Calculated densities of crystals that contain silicon

Below are calculated values for 8 crystals that contain silicon. The table gives the densities, computed with PET-OMAD-S in UPET 0.3.1. The mean atomic mass comes from the formula, not from the calculations.

```
crystal,structure,mean atomic mass (u),density (g/cm³)
Si3Sn3N8,Pm,39.46,4.956
Zr3Si3N8,R-3m,33.57,5.148
Zr4Ag4Si5Ge3,I-42m,72.17,7.090
ZrTiSi2,Pmmm,48.82,5.135
IrMoSiGe,Pmm2,97.22,11.670
Hf4Ta5NbSi6,P3,117.51,11.736
ScAuSi,half-Heusler,90.00,7.822
WSiC2,Pmn2_1,58.99,8.516
```

The density is highest for Hf4Ta5NbSi6 (11.736 g/cm³) and lowest for Si3Sn3N8 (4.956 g/cm³). The mean atomic mass and the density tend to rise together. A higher mean atomic mass usually comes with a higher density. An exception to the trend: Si3Sn3N8 has a higher mean atomic mass than Zr3Si3N8 (39.46 u against 33.57 u), but a lower density (4.956 g/cm³ against 5.148 g/cm³). The volume per atom of Si3Sn3N8 is 13.2 Å³. For Zr3Si3N8 it is 10.8 Å³. This larger volume makes Si3Sn3N8 the less dense crystal, despite its heavier atoms. The mean density is 5.791 g/cm³ for the 3 crystals that contain zirconium, and 8.940 g/cm³ for the others.